**Maximum zone-centre phonon frequency without LO shift, volume per atom and formation energy in a set of crystals of three elements**

What follows is a table of 6 crystals of three elements with their maximum zone-centre phonon frequency without LO shift, volume per atom and formation energy. None of the values is measured. All were calculated at the r2SCAN level using VASP.

| crystal | structure | max. phonon at Γ, no LO shift (cm⁻¹) | volume per atom (Å³) | formation energy (eV/atom) |
|---|---|---|---|---|
| Sc5GaN6 | P4/mmm | 732.7 | 11.2 | −1.851 |
| InNi4Ge3 | Im-3m | 243.9 | 13.3 | 0.020 |
| Cr3GaN | Pm-3m | 695.2 | 11.0 | −0.112 |
| K2PtBr4 | P4/mmm | 226.3 | 34.0 | −1.404 |
| YAlO3 | R-3c | 783.0 | 10.1 | −3.679 |
| Cd2BiCl | R3m | 153.4 | 34.9 | −0.321 |

There is an inverse tendency here: a larger volume per atom usually comes with a lower maximum zone-centre phonon frequency without LO shift. The tendency does not always hold. For Sc5GaN6 the volume per atom is 11.2 Å³, for Cr3GaN it is 11.0 Å³. The maximum zone-centre phonon frequency without LO shift of Sc5GaN6 is 732.7 cm⁻¹, which is higher than the 695.2 cm⁻¹ of Cr3GaN. Of all the crystals listed, Cd2BiCl has the largest volume per atom (34.9 Å³) and YAlO3 the smallest (10.1 Å³).